We use the unnamed code to calculate, with PBE+D3(BJ), the minimum direct gap and mean nearest-neighbour distance of 12 crystals that contain yttrium. The table collects the results.

```
crystal          minimum direct gap (eV)  mean nearest-neighbour distance (Å)
NaYI2F2 (R3m)                        0.8                                2.566
Y2SeS2 (P-3m1)                       1.9                                2.604
YGaN2 (P-4m2)                        1.8                                2.074
LaYI2O2 (Imma)                       3.5                                2.643
YCuCl2F2 (P4mm)                      1.8                                2.303
YPbPI2 (P-6m2)                       1.0                                3.020
LiYI2F2 (R3m)                        1.7                                2.460
YN (rock salt)                       0.6                                2.434
KYI2F2 (R3m)                         0.7                                2.636
YCuCl4 (P2/m)                        1.2                                2.576
LuYCl6 (C2)                          4.7                                2.600
YAgI2F2 (R3m)                        1.0                                2.505
```

Here the minimum direct gap gives no clear guide to the mean nearest-neighbour distance. The series LiYI2F2 1.7 eV, NaYI2F2 0.8 eV, KYI2F2 0.7 eV changes one element down a group, and the minimum direct gap drops with each step.

The mean minimum direct gap comes to 2.6 eV for the 3 crystals that contain chlorine, against 1.4 eV for the rest. The minimum direct gap is largest for LuYCl6 and smallest for YN: 4.7 eV against 0.6 eV.